Formation energy, density of states near the Fermi level, band gap and minimum optical phonon frequency computed for crystals with the half-Heusler structure that contain phosphorus

VASP was used to calculate the formation energy, density of states near the Fermi level, band gap and minimum optical phonon frequency of 7 crystals with the half-Heusler structure that contain phosphorus with PBEsol, and the results were entered in the table.

| crystal | formation energy (eV/atom) | DOS within 0.2 eV of the Fermi level (states/eV per atom) | band gap (eV) | min. optical phonon at Γ (cm⁻¹) |
|---|---|---|---|---|
| ZnHgP | 0.267 | 0.560 | 0.0 | 77.2 |
| ZnAgP | 0.028 | 0.086 | 0.0 | 114.9 |
| ZnCuP | −0.093 | 0.056 | 0.0 | 122.4 |
| MgAgP | −0.186 | 0.051 | 0.0 | 176.7 |
| MgNiP | −0.472 | 0.519 | 0.0 | 217.9 |
| MnPtP | −0.221 | 0.331 | 0.0 | 218.6 |
| VNiP | −0.355 | 0.879 | 0.0 | 264.4 |

A higher minimum optical phonon frequency mostly went together with a lower formation energy. Compared with MgNiP, MnPtP had a higher minimum optical phonon frequency, 218.6 cm⁻¹ against 217.9 cm⁻¹, but a higher formation energy, −0.221 eV/atom against −0.472 eV/atom, contrary to the tendency. Of the crystals listed, VNiP had the highest minimum optical phonon frequency, 264.4 cm⁻¹, and ZnHgP had the lowest minimum optical phonon frequency, 77.2 cm⁻¹.